The values in the table below are the band gaps of 7 crystals that contain bromine, calculated with HSE03 using the unnamed plane-wave code. I should add that the structures used here had already been relaxed with PBE+D3(BJ). The column with the mean atomic mass needs no calculation, as it is fixed by the formula.

```
crystal      structure  mean atomic mass (u)  band gap (eV)
Zn6Bi3BrCl2       P31m                    98           0.00
Ir2Br3Cl3           Pm                    91           2.26
InCuBr4           P2/m                    83           1.51
Zn6Sb3BrCl2       P31m                    76           0.00
Sb2Br3Cl3           Pm                    74           3.48
Zn6As3BrCl2       P31m                    64           0.00
Zn6P3BrCl2        P31m                    53           0.37
```

If you separate out the 4 crystals that contain zinc, their mean band gap is 0.09 eV, against 2.42 eV for the remaining ones. The band gap and the mean atomic mass do not seem to be connected in any obvious way here.